Here we compare 9 films with (110) faces that contain sulfur by their ionisation energy, electron affinity and band gap. The values are not measured but calculated, with LAK in VASP 6.6.1. All structures had first been relaxed with PBEsol, and the calculations were then done on them.

```
crystal,crystal structure,film,ionisation energy (eV),electron affinity (eV),band gap (eV)
Na2PS3(110),C2/m,5.6 Å,5.3,1.8,3.6
CdS(110),–,"10 Å, S at the surface",6.3,4.1,2.3
PbSnS2(110),P4/mmm,5.9 Å,4.3,2.7,1.6
Cd5Te2S3(110),–,"10 Å, Te at the surface",5.1,3.7,1.4
Pb2SeS(110),P4mm,18.4 Å,4.5,3.1,1.4
Pb3SeS2(110),I4/mmm,9.0 Å,4.5,3.2,1.3
SnS(110),rock salt,8.1 Å,4.7,3.4,1.2
Sn2SeS3(110),Imm2,15.7 Å,6.1,5.1,1.0
Hg2SeS(110),–,"9 Å, S at the surface",5.7,4.8,0.9
```

On the whole, the ionisation energy is higher where the electron affinity is larger, though the tendency is not without exceptions. The tendency has exceptions. One is Pb3SeS2(110), which has a larger electron affinity than Na2PS3(110) (3.2 eV against 1.8 eV) but an ionisation energy of 4.5 eV, lower than the 5.3 eV of Na2PS3(110). Among the crystals listed, 3 contain lead. Their ionisation energy averages 4.4 eV, compared with 5.5 eV for the others.